# Computed elastic constant C44 and density of states near the Fermi level of crystals of space group P6_3/mmc

The following table summarizes calculated elastic constant C44 and density of states near the Fermi level for 9 crystals of space group P6_3/mmc. The calculations employed PBEsol as implemented in Quantum ESPRESSO 7.5.

\begin{tabular}{lrr}
\hline
crystal & C44 (GPa) & DOS within 0.2 eV of the Fermi level (states/eV per atom) \\
\hline
Nb2AsC & 184 & 0.36 \\
Nb2SiAs & 153 & 0.40 \\
ZrAs & 121 & 0.30 \\
NiRu2 & 112 & 1.13 \\
Ag & 27 & 0.27 \\
Au & 20 & 0.29 \\
Sn & 18 & 0.05 \\
La & 15 & 1.50 \\
GaHgO2 & 14 & 0.45 \\
\hline
\end{tabular}

Within this table, no clear relation between the density of states near the Fermi level and the elastic constant C44 is apparent. The elastic constant C44 ranges from 14 GPa for GaHgO2 to 184 GPa for Nb2AsC. Averaged over the 3 crystals that contain arsenic, the elastic constant C44 is 153 GPa. The other crystals average 34 GPa.